For 10 crystals of two elements, the table shows the formation energy and entropy at 298 K. These were obtained from PBEsol calculations in VASP.

```json
[
  {"crystal": "CoSi", "structure": "C2/m", "formation energy (eV/atom)": -0.64, "entropy at 298 K (J/(K·mol of atoms))": 21.1},
  {"crystal": "Li3Au", "structure": "Fm-3m", "formation energy (eV/atom)": -0.37, "entropy at 298 K (J/(K·mol of atoms))": 30.2},
  {"crystal": "TaC", "structure": "WC type", "formation energy (eV/atom)": -0.24, "entropy at 298 K (J/(K·mol of atoms))": 22.8},
  {"crystal": "AlCu", "structure": "Pmmn", "formation energy (eV/atom)": -0.15, "entropy at 298 K (J/(K·mol of atoms))": 29.0},
  {"crystal": "CuSe2", "structure": "Pnnm", "formation energy (eV/atom)": -0.12, "entropy at 298 K (J/(K·mol of atoms))": 38.8},
  {"crystal": "TaW", "structure": "CsCl type", "formation energy (eV/atom)": -0.10, "entropy at 298 K (J/(K·mol of atoms))": 34.9},
  {"crystal": "Pt3Pb", "structure": "Cu3Au type", "formation energy (eV/atom)": -0.08, "entropy at 298 K (J/(K·mol of atoms))": 46.6},
  {"crystal": "Ta3Au", "structure": "Pm-3n", "formation energy (eV/atom)": -0.07, "entropy at 298 K (J/(K·mol of atoms))": 42.4},
  {"crystal": "CuAu", "structure": "P4/mmm", "formation energy (eV/atom)": -0.07, "entropy at 298 K (J/(K·mol of atoms))": 40.3},
  {"crystal": "TeSe5", "structure": "C2", "formation energy (eV/atom)": 0.00, "entropy at 298 K (J/(K·mol of atoms))": 42.3}
]
```

The entropy at 298 K is highest for Pt3Pb, with 46.6 J/(K·mol of atoms). It is lowest for CoSi, with 21.1 J/(K·mol of atoms). Crystals with a higher formation energy mostly have a higher entropy at 298 K as well. There are exceptions. TeSe5 does not fit the pattern when set beside Pt3Pb. Its formation energy is higher (0.00 eV/atom against -0.08 eV/atom). Its entropy at 298 K is lower (42.3 J/(K·mol of atoms) against 46.6 J/(K·mol of atoms)).